Calculated volume per atom and maximum atomic spin moment of crystals of space group P4_2/mnm that contain oxygen

Using VASP at the PBE+U level, we calculated the volume per atom and maximum atomic spin moment of 10 crystals of space group P4_2/mnm that contain oxygen. The results are tabulated below. Unlike the other columns, the mean atomic mass requires no calculation, as it is fixed by the formula.

| crystal | volume per atom (Å³) | mean atomic mass (u) | max. spin moment of an atom (μB) |
|---|---|---|---|
| Cs2K4Mn2O5 | 23.20 | 47.1 | 4.40 |
| Rb2Na4Mn2O5 | 18.04 | 34.8 | 4.36 |
| Na6Mn2O5 | 16.15 | 25.2 | 3.98 |
| Rb2Zn4Fe2O7 | 14.17 | 43.7 | 3.68 |
| Cs2Zn2Co4O7 | 14.49 | 49.6 | 2.65 |
| Rb2Zn2Co4O7 | 13.91 | 43.3 | 2.64 |
| K2Zn2Co4O7 | 13.50 | 37.1 | 2.63 |
| Nb2VO6 | 12.13 | 37.0 | 2.50 |
| Ni2ReO6 | 10.76 | 44.4 | 1.66 |
| VO2 | 10.23 | 27.6 | 1.19 |

Crystals with a larger volume per atom generally have a larger maximum atomic spin moment as well, although the trend is not without exceptions. Compare Cs2Zn2Co4O7 with Rb2Zn4Fe2O7: the former has the larger volume per atom, at 14.49 Å³ against 14.17 Å³, but its maximum atomic spin moment of 2.65 μB is smaller than the 3.68 μB of Rb2Zn4Fe2O7. Of the crystals listed, Cs2K4Mn2O5 has the largest maximum atomic spin moment (4.40 μB) and VO2 the smallest (1.19 μB). The 3 crystals that contain manganese have a mean maximum atomic spin moment of 4.25 μB, compared with 2.42 μB for the rest. Along K2Zn2Co4O7 2.63 μB, Rb2Zn2Co4O7 2.64 μB, Cs2Zn2Co4O7 2.65 μB, one element moves down its group and the maximum atomic spin moment grows at each step.